# Calculated work function and density of states near the Fermi level for films that contain tellurium

The table below lists the work function and density of states near the Fermi level of 10 films that contain tellurium, calculated with HSE06 in the unnamed code. The geometries used were taken from prior relaxations with r2SCAN.

| crystal | crystal structure | film | work function (eV) | DOS within 0.2 eV of the Fermi level (states/eV per atom) |
|---|---|---|---|---|
| Cu2SiTe3(100) | Imm2 | 6.3 Å | 5.532 | 0.7 |
| ScTe(11-20) | NiAs type | 10.1 Å | 3.269 | 0.5 |
| Y5AuTe4(001) | I4/m | 9.1 Å | 3.201 | 0.5 |
| Ag4TeSe5(110) | I4/m | 18.5 Å | 5.103 | 0.4 |
| La4InTe3(100) | I4/mmm | 6.4 Å | 3.185 | 0.4 |
| Sc5GeTe4(100) | I4/m | 4.6 Å | 3.487 | 0.4 |
| BaMo3Te3(0001) | P6_3/m | 9.1 Å | 3.259 | 0.4 |
| La2SbTe3(100) | P4/nmm | 11.1 Å | 4.820 | 0.4 |
| Cu2SnTe3(100) | Imm2 | 8.6 Å | 5.299 | 0.3 |
| Sb3Te2(10-11) | R-3m | 10.9 Å | 4.911 | 0.2 |

Cu2SiTe3(100) came out with the largest work function, 5.532 eV. At the other end, La4InTe3(100) gave 3.185 eV. The work function did not follow the density of states near the Fermi level in any evident way.